Computed density of states near the Fermi level, degree of spin polarisation near the Fermi level, Fermi velocity and maximum atomic spin moment for crystals of two elements

Here we look at 7 crystals of two elements. For each one, PBEsol calculations in Elk gave the density of states near the Fermi level, degree of spin polarisation near the Fermi level, Fermi velocity and maximum atomic spin moment shown in the table. The crystal structures were relaxed beforehand with another method, LDA.

| crystal | DOS within 0.2 eV of the Fermi level (states/eV per atom) | degree of spin polarisation (%) | mean Fermi velocity (×10⁵ m/s) | max. spin moment of an atom (μB) |
|---|---|---|---|---|
| MnFe (CsCl type) | 1.08 | 54.42 | 3.17 | 1.598 |
| MnAl (CsCl type) | 1.00 | 82.87 | 2.81 | 1.729 |
| CrN (rock salt) | 0.90 | 30.80 | 3.17 | 1.387 |
| MnTe (rock salt) | 0.78 | 42.39 | 5.28 | 3.803 |
| MnS (rock salt) | 0.71 | 26.58 | 5.90 | 3.481 |
| MnPt (CsCl type) | 0.67 | 37.90 | 5.29 | 3.652 |
| MnSe (rock salt) | 0.65 | 29.11 | 5.75 | 3.851 |

Compare the density of states near the Fermi level and Fermi velocity columns: a higher density of states near the Fermi level tends to go with a lower Fermi velocity. MnAl and MnFe break the rule: MnFe has a higher density of states near the Fermi level (1.08 states/eV per atom against 1.00 states/eV per atom) and still a higher Fermi velocity (3.17 ×10⁵ m/s against 2.81 ×10⁵ m/s). The 4 crystals that have the rock-salt structure have a mean density of states near the Fermi level of 0.76 states/eV per atom, the others one of 0.92 states/eV per atom.